# Table of mean nearest-neighbour distance and density for crystals that contain tellurium

The values in this table are calculated mean nearest-neighbour distance and density for 12 crystals that contain tellurium, obtained with rev-vdW-DF2 as implemented in CP2K. The mean atomic mass is not a calculated result but follows from the formula.

```
crystal,structure,mean atomic mass (u),mean nearest-neighbour distance (Å),density (g/cm³)
Pb4Te3S,Pm-3m,155.5,3.2439,7.562
Pb6Te2SeS3,C2/m,139.5,3.0755,7.531
Re3WTe7S,Pm,139.0,2.6659,9.094
W2Mo2Te7Se,Pm,127.6,2.7084,8.124
Pt3TeSe5,P3m1,123.1,2.5779,9.278
NbSnTe4,C2/m,120.3,2.8621,6.475
TaMo3Te6S2,P-6m2,108.2,2.6764,7.257
GaSbTe2Se,Imm2,105.1,2.9734,6.143
AlGe2SbTe5,P3m1,103.6,2.9372,5.852
Cd3TeSeS,Imm2,96.0,2.6626,5.271
RbTe2Se6,R-3m,90.5,2.7557,4.217
LiZnPTe3Se,P1,80.7,2.4561,4.518
```

Where the mean atomic mass is higher, the density is mostly higher too. The tendency does not hold for Pb4Te3S and Pt3TeSe5. Although the mean atomic mass of Pb4Te3S, 155.5 u, is higher than that of Pt3TeSe5, 123.1 u, its density of 7.562 g/cm³ is lower than the 9.278 g/cm³ of Pt3TeSe5.

The lower density of Pb4Te3S compared with Pt3TeSe5 comes from the room its atoms take up. Its volume per atom is 34.1 Å³ against 22.0 Å³, which more than offsets the heavier atoms of Pb4Te3S, since density is mass over volume per atom. Pt3TeSe5 has the highest density, 9.278 g/cm³, while RbTe2Se6 has the lowest, 4.217 g/cm³.